Table of effective hole mass, formation energy and minimum direct gap for crystals of four elements

I ran PBEsol calculations in VASP for 16 crystals of four elements, and the table gives the effective hole mass, formation energy and minimum direct gap that came out of them. The column for mean atomic mass needs no calculation. It follows from the formula of each crystal.

```
crystal	mean atomic mass (u)	hole mass (mₑ)	formation energy (eV/atom)	minimum direct gap (eV)
Ba3SrTa2O9 (P6_3/mmc)	67	2.516	-3.085	3.91
TaBi2AsO8 (P2/c)	67	0.976	-1.764	3.46
KAl2AgF8 (Cmmm)	29	3.247	-2.993	3.22
ZrZn2GeO6 (R3)	39	3.506	-2.137	3.13
ScGa2InN4 (R-3m)	44	0.703	-0.546	1.83
CsKNiF6 (F-43m)	38	4.667	-2.221	1.75
ScAlGa2S6 (R3)	40	0.867	-1.007	1.60
Cs2Pt3Se2S2 (Fmm2)	119	1.017	-0.732	1.46
Ag5PS4I2 (Amm2)	79	0.903	-0.220	1.31
Na2YTe2F (Cmmm)	68	0.642	-1.651	1.22
Ba2VAlO6 (Pmm2)	45	1.338	-2.837	1.14
CuSbSeO (R3m)	70	0.435	-0.476	1.04
TiZnSb2S6 (R3)	55	0.573	-0.616	0.81
CaCdSn2P4 (I-4)	64	0.273	-0.235	0.76
Cd6Te2SeS3 (Pmm2)	92	0.161	-0.502	0.47
Al2GaSb2As (I-4m2)	74	0.110	-0.192	0.36
```

As a tendency, the minimum direct gap and the effective hole mass rise together in this table. ScGa2InN4 and Ba2VAlO6 go against this: with 1.83 eV against 1.14 eV, ScGa2InN4 has the larger minimum direct gap, while its effective hole mass (0.703 mₑ) is smaller than that of Ba2VAlO6 (1.338 mₑ). Of all the crystals here, Ba3SrTa2O9 has the largest minimum direct gap (3.91 eV), while Al2GaSb2As has the smallest (0.36 eV). The 3 crystals that contain antimony have a mean minimum direct gap of 0.74 eV, the others one of 1.94 eV.